Each row is one of 9 oxygen vacancies in crystals that contain oxygen, and the columns give its outward shift of the neighbours, maximum gap near the Fermi level and maximum shift of a host atom as calculated with PBEsol using Quantum ESPRESSO 7.5.

| crystal | crystal structure | defect | mean outward shift of neighbours (Å) | max. gap near the Fermi level (eV) | max. shift of a host atom (Å) |
|---|---|---|---|---|---|
| HfO2 | P4_2/nmc | O vacancy, −3% biaxial strain in the (001) plane, cell of 23 atoms | -0.08 | 2.639 | 0.08 |
| TiO2 | Fd-3m | O vacancy, cell of 23 atoms | -0.11 | 2.733 | 0.15 |
| YPO4 | I4_1/amd | O vacancy, cell of 35 atoms | -0.16 | 4.078 | 0.17 |
| LiO | P6_3/mmc | O vacancy, cell of 31 atoms | -0.16 | 2.302 | 0.18 |
| LaYAl2O6 | R32 | O vacancy (6-fold site), cell of 39 atoms | -0.01 | 2.370 | 0.26 |
| AlGa2InO6 | Cm | O vacancy (next to 1 Ga and 2 In), cell of 29 atoms | -0.24 | 2.565 | 0.38 |
| SiO2 | P3_221 | O vacancy, cell of 26 atoms | -0.31 | 5.578 | 0.51 |
| ZrTiPb2O6 | Pmm2 | O vacancy (next to 1 Zr), cell of 29 atoms | 0.33 | 1.640 | 0.66 |
| Pb3O4 | P4_2/mbc | O vacancy (site 2 of 2), cell of 27 atoms | 0.12 | 1.281 | 0.74 |

Start with the extremes: the maximum gap near the Fermi level is largest for the O vacancy in SiO2, at 5.578 eV, and smallest for the O vacancy in Pb3O4, at 1.281 eV. There is a clear tendency in the table. Crystals whose maximum gap near the Fermi level is larger usually have an outward shift of the neighbours that is smaller. Not every pair follows this. For the O vacancy in HfO2 and the O vacancy in LiO the maximum gap near the Fermi level is 2.639 eV and 2.302 eV, and the outward shift of the neighbours is -0.08 Å and -0.16 Å, so the O vacancy in HfO2 has the larger maximum gap near the Fermi level but the larger outward shift of the neighbours. The O vacancy in TiO2 and the O vacancy in AlGa2InO6 also break the trend. Of the two, the O vacancy in TiO2 has the larger maximum gap near the Fermi level, 2.733 eV compared with 2.565 eV, yet its outward shift of the neighbours, -0.11 Å, is larger than that of the O vacancy in AlGa2InO6, -0.24 Å.